# Maximum shift of a host atom, outward shift of the neighbours and defect formation energy of point defects in crystals that contain nitrogen

The table contains 6 point defects in crystals that contain nitrogen together with their maximum shift of a host atom, outward shift of the neighbours and defect formation energy, which were calculated with SevenNet-0 in SevenNet.

| crystal | crystal structure | defect | max. shift of a host atom (Å) | mean outward shift of neighbours (Å) | defect formation energy (eV) |
|---|---|---|---|---|---|
| AlGa4InN6 | P3m1 | Ga vacancy (site 2 of 4), cell of 35 atoms | 0.34 | 0.3 | 7.083 |
| Ca2BrN | R-3m | N vacancy, +2.25% biaxial strain in the (0001) plane, cell of 27 atoms | 0.24 | 0.2 | 2.918 |
| ZrHfN2Cl2 | – | N vacancy (next to 3 Hf and 1 Zr), sheet, cell of 23 atoms | 0.15 | 0.1 | 3.703 |
| Hf4Al2CN | P-3m1 | Hf vacancy (next to 3 N), cell of 31 atoms | 0.14 | 0.1 | 2.778 |
| HfTiN2 | Cmmm | Ti vacancy (site 2 of 2), cell of 23 atoms | 0.11 | 0.1 | 2.968 |
| HfNbN2 | P-6m2 | N vacancy, cell of 35 atoms | 0.06 | 0.0 | 2.670 |

Crystals with a larger maximum shift of a host atom tended to have a larger outward shift of the neighbours as well. At the top end, the outward shift of the neighbours of the Ga vacancy in AlGa4InN6 was 0.3 Å. At the bottom end was the N vacancy in HfNbN2, with an outward shift of the neighbours of 0.0 Å. Each defect was neutral, and its energy was calculated for atoms exchanged with the pure elements.